**Table of band gap and lattice parameter a for crystals of space group I-43d**

We calculated the band gap and lattice parameter a of 8 crystals of space group I-43d with PBEsol, using the unnamed code, and collected the results in the table below. The mean atomic mass is not a calculated result. It follows directly from the formula.

```
crystal	mean atomic mass (u)	band gap (eV)	a (Å)
Si3N4	20.0	3.96	6.45
Ge3N4	39.1	1.85	6.81
Sn3N4	58.9	0.30	7.43
Zr3N4	47.1	1.46	7.58
Zr3Ni3Sb4	93.7	0.45	9.01
La3Pd3As4	103.6	0.00	9.51
La3Pt3As4	130.2	0.00	9.56
La3Au3As4	130.7	0.72	9.71
```

The lattice parameter a is largest for La3Au3As4 (9.71 Å) and smallest for Si3N4 (6.45 Å). On the whole, the lattice parameter a goes up with the mean atomic mass: where the mean atomic mass is higher, the lattice parameter a is mostly larger too. For Sn3N4 against Zr3N4 it works the other way: the higher mean atomic mass belongs to Sn3N4 (58.9 u against 47.1 u), but the lattice parameter a of Sn3N4 is smaller (7.43 Å against 7.58 Å). The 4 crystals that contain nitrogen have a mean lattice parameter a of 7.07 Å, compared with 9.45 Å for the others.